The density and mean nearest-neighbour distance shown for the following 10 crystals that contain boron were obtained by calculation, with r2SCAN as the method and the unnamed code as the code. The mean atomic mass is not a result of the calculations. It follows directly from the formula. These results say nothing about whether each crystal can actually be made. Some are known only from calculations.

```
crystal,structure,density (g/cm³),mean atomic mass (u),mean nearest-neighbour distance (Å)
ScBSO2,Cc,3.196,23.96,1.608
GeB4,R-3m,3.967,23.17,1.855
B4SbP3,P-43m,4.082,32.24,2.024
Ga3BP2N2,P3m1,4.535,38.74,1.985
NdB6,Pm-3m,4.910,29.87,1.853
Sc3Al3In5BN12,P31m,5.177,40.37,1.928
Al2GaB3Sb6,P3m1,5.228,73.89,2.407
Ga6Si2B,P-62m,5.648,53.92,2.554
InBN2,R3m,6.045,38.41,1.703
TaV2B6,R-3m,7.737,38.63,1.936
```

The largest mean nearest-neighbour distance in the table belongs to Ga6Si2B, at 2.554 Å, and the smallest to ScBSO2, at 1.608 Å. In most cases, a crystal whose mean atomic mass is higher also has a larger mean nearest-neighbour distance. Compare Sc3Al3In5BN12 with B4SbP3: the mean atomic mass is 40.37 u for Sc3Al3In5BN12 and 32.24 u for B4SbP3, so Sc3Al3In5BN12 has the higher mean atomic mass. Its mean nearest-neighbour distance, however, is smaller, 1.928 Å against 2.024 Å. The same kind of exception appears for InBN2 and GeB4. Of the two, InBN2 has the higher mean atomic mass, 38.41 u against 23.17 u, but its mean nearest-neighbour distance is smaller: 1.703 Å against 1.855 Å for GeB4.